The gap between filled and empty levels, maximum atomic spin moment and maximum shift of a host atom reported here for 9 fluorine vacancies are calculated values. I obtained them with r2SCAN, as implemented in the unnamed plane-wave code, and list them in the table.

```
crystal     crystal structure                                               defect  gap between filled and empty levels (eV)  max. spin moment of an atom (μB)  max. shift of a host atom (Å)
CuGeF6                    P-1            F vacancy (site 2 of 3), cell of 31 atoms                                       0.0                             0.695                            0.5
CdPtF6                    R-3                          F vacancy, cell of 31 atoms                                       1.6                             0.458                            0.4
LuSc2F9                  Cmmm            F vacancy (site 3 of 4), cell of 23 atoms                                       1.0                             0.127                            0.3
HfSF2                  P4/mmm                          F vacancy, cell of 31 atoms                                       1.0                             0.072                            0.1
LaH2F                  P6/mmm                          F vacancy, cell of 31 atoms                                       0.7                             0.056                            0.3
RbBe2BO3F2                R32                          F vacancy, cell of 35 atoms                                       1.1                             0.055                            0.1
MgZn3F8                  Immm            F vacancy (site 1 of 3), cell of 35 atoms                                       0.4                             0.050                            0.2
LaOF                     R-3m                          F vacancy, cell of 23 atoms                                       1.0                             0.045                            0.0
Cs3RbF4                 Pm-3m  F vacancy (next to 4 Cs and 2 Rb), cell of 31 atoms                                       0.6                             0.022                            0.2
```

Of the crystals in the table, the F vacancy in CuGeF6 has the largest maximum shift of a host atom, 0.5 Å, and the F vacancy in LaOF has the smallest, 0.0 Å. The maximum atomic spin moment and the maximum shift of a host atom broadly go together in this table. A larger maximum atomic spin moment usually comes with a larger maximum shift of a host atom. The trend breaks down for the F vacancy in HfSF2 relative to the F vacancy in MgZn3F8. Its maximum atomic spin moment is larger, at 0.072 μB against 0.050 μB, but its maximum shift of a host atom is smaller, at 0.1 Å against 0.2 Å.